Data memo: minimum direct gap, density and volume per atom of crystals that contain selenium

Calculations with r2SCAN+rVV10 in VASP gave the minimum direct gap, density and volume per atom shown below for 16 crystals that contain selenium. Unlike the other columns, the mean atomic mass is fixed by the formula alone.

```
crystal     structure  minimum direct gap (eV)  mean atomic mass (u)  density (g/cm³)  volume per atom (Å³)
GaSe            P-6m2                     1.42                  74.3             5.01                  24.6
Bi2SeO2        I4/mmm                     1.81                 105.8             9.57                  18.3
WMoSe4           C2/m                     1.43                  99.3             7.95                  20.7
GaBiTeSe2         R3m                     1.01                 112.8             6.81                  27.5
BSe             P-3m1                     3.29                  44.9             4.52                  16.5
Mo2TeSeS2        P3m1                     1.22                  77.1             6.30                  20.3
FeSe2            Pnnm                     1.32                  71.3             7.26                  16.3
WMo3Te6Se2       P3m1                     0.38                 116.3             7.90                  24.4
NaTlSe2          R-3m                     0.59                  96.3             6.41                  24.9
PtSeS            P3m1                     0.75                 102.0             8.46                  20.0
Sn4TeSe3           Pm                     0.99                 104.9             6.12                  28.5
LiInSe2        Pna2_1                     2.16                  69.9             4.47                  26.0
W3Te4Se2         P3m1                     0.43                 135.5             9.09                  24.8
NaAsSe2          R-3m                     1.52                  64.0             4.68                  22.7
MgSnSe2          P4mm                     1.03                  75.2             4.54                  27.5
Se2C             Pnma                     2.38                  56.7             3.28                  28.7
```

The minimum direct gap is largest for BSe, at 3.29 eV, and smallest for WMo3Te6Se2, at 0.38 eV. Sorting by mean atomic mass shows a tendency: a higher mean atomic mass is usually paired with a smaller minimum direct gap. One exception is Bi2SeO2 against MgSnSe2: Bi2SeO2 has the higher mean atomic mass (105.8 u against 75.2 u), yet its minimum direct gap is larger (1.81 eV against 1.03 eV). Another deviation occurs between GaBiTeSe2 and NaTlSe2. The mean atomic mass is higher for GaBiTeSe2 (112.8 u) than for NaTlSe2 (96.3 u), whereas the minimum direct gap is larger for GaBiTeSe2 (1.01 eV) than for NaTlSe2 (0.59 eV). Averaged over the 5 crystals that contain tellurium, the minimum direct gap is 0.81 eV. Over the remaining crystals it is 1.61 eV.